# Work function and density of states near the Fermi level of films that contain carbon

This entry collects calculated values of the work function and density of states near the Fermi level for 7 films that contain carbon. All calculations were carried out in SIESTA at the BLYP level. All structures used here were previously relaxed with PBE.

\begin{tabular}{lrrrr}
\hline
crystal & crystal structure & film & work function (eV) & DOS within 0.2 eV of the Fermi level (states/eV per atom) \\
\hline
HfTaC2(110) & P4/mmm & 6.8 Å & 2.82 & 0.28 \\
NbWCN(11-20) & P3m1 & 4.4 Å & 3.46 & 0.85 \\
Mo2C(010) & Pbcn & 6.1 Å & 3.54 & 0.81 \\
TaVC2(11-20) & R-3m & 9.2 Å & 3.59 & 0.46 \\
NbVC2(10-10) & R-3m & 5.3 Å & 3.67 & 0.50 \\
Mo5P4C(10-10) & – & 14 Å, C at the surface & 3.74 & 0.58 \\
Nb2CS(010) & Imm2 & 6.4 Å & 4.48 & 0.41 \\
\hline
\end{tabular}

The work function does not appear to follow the density of states near the Fermi level in any systematic way for the crystals listed here. Among the crystals listed, NbWCN(11-20) has the highest density of states near the Fermi level, at 0.85 states/eV per atom, and HfTaC2(110) the lowest, at 0.28 states/eV per atom.